The table below lists the minimum direct gaps of 9 crystals of three elements, calculated with PBE in GPAW. The structures used here had been relaxed beforehand with PBEsol. The mean atomic mass needed no calculation beyond the formula.

| crystal | minimum direct gap (eV) | mean atomic mass (u) |
|---|---|---|
| LiZnSb (P6_3mc) | 0.4 | 65 |
| LiBeAs (P4/nmm) | 1.3 | 30 |
| ZrTiO4 (Cmmm) | 2.3 | 34 |
| Y3InN4 (Cmmm) | 0.9 | 55 |
| ZnSiN2 (Pna2_1) | 3.7 | 30 |
| NaLi3Se2 (Cmme) | 1.7 | 34 |
| Zr3HfS8 (P-43m) | 0.9 | 59 |
| Ga4InN5 (I-4) | 1.3 | 46 |
| Ga3As2P (Imm2) | 1.0 | 65 |

The minimum direct gap and the mean atomic mass mostly moved in opposite directions: where the minimum direct gap was larger, the mean atomic mass was usually lower. The trend did not hold for ZrTiO4 and LiBeAs: ZrTiO4 had the larger minimum direct gap (2.3 eV, against 1.3 eV for LiBeAs), but its mean atomic mass, 34 u, was higher than that of LiBeAs, 30 u. The largest minimum direct gap in the table was found for ZnSiN2, at 3.7 eV. The smallest minimum direct gap was that of LiZnSb, at 0.4 eV.